Computed maximum shift of a host atom and outward shift of the neighbours for a set of point defects in crystals that contain phosphorus

Calculated values of maximum shift of a host atom and outward shift of the neighbours are reported here for 12 point defects in crystals that contain phosphorus. They were obtained with MACE 0.3.16 at the MACE-MPA-0 level.

| crystal | crystal structure | defect | max. shift of a host atom (Å) | mean outward shift of neighbours (Å) |
|---|---|---|---|---|
| Co3Ni3As4P2 | Cm | Ni-on-As antisite (site 3 of 4), cell of 24 atoms | 0.728 | 0.20 |
| In2PN | R3m | N vacancy (site 2 of 2), cell of 31 atoms | 0.363 | -0.04 |
| InP | wurtzite | P-on-In antisite, cell of 36 atoms | 0.272 | -0.26 |
| In4AsP3 | Amm2 | In-on-P antisite (site 2 of 2), cell of 32 atoms | 0.182 | 0.16 |
| GaIn2P3 | P3m1 | Ga-on-In antisite (site 1 of 4), cell of 36 atoms | 0.179 | -0.14 |
| BeSiP2 | R3m | Be vacancy, cell of 51 atoms | 0.150 | -0.07 |
| Al2GaIn3P6 | P-4m2 | In-on-Al antisite, cell of 24 atoms | 0.149 | 0.14 |
| NiPdP | P-62m | Ni-on-Pd antisite, cell of 27 atoms | 0.138 | -0.07 |
| GaIn2As2P | Cm | In-on-Ga antisite (next to 3 As and 1 P), cell of 24 atoms | 0.133 | 0.12 |
| Al3InP4 | I-42m | Al vacancy (site 2 of 2), cell of 31 atoms | 0.132 | -0.13 |
| Ga2InP3 | I-4m2 | Ga vacancy, cell of 29 atoms | 0.109 | -0.11 |
| Ga3SbAsP | P3m1 | Ga-on-As antisite, cell of 24 atoms | 0.048 | -0.03 |

The values of maximum shift of a host atom span the interval between 0.048 Å, for the Ga-on-As antisite in Ga3SbAsP, and 0.728 Å, for the Ni-on-As antisite in Co3Ni3As4P2. No clear relation between the maximum shift of a host atom and the outward shift of the neighbours is apparent in this table. Although the maximum shift of a host atom is nearly identical for the In-on-P antisite in In4AsP3 (0.182 Å) and the Ga-on-In antisite in GaIn2P3 (0.179 Å), their outward shifts of the neighbours differ markedly, at 0.16 Å and -0.14 Å.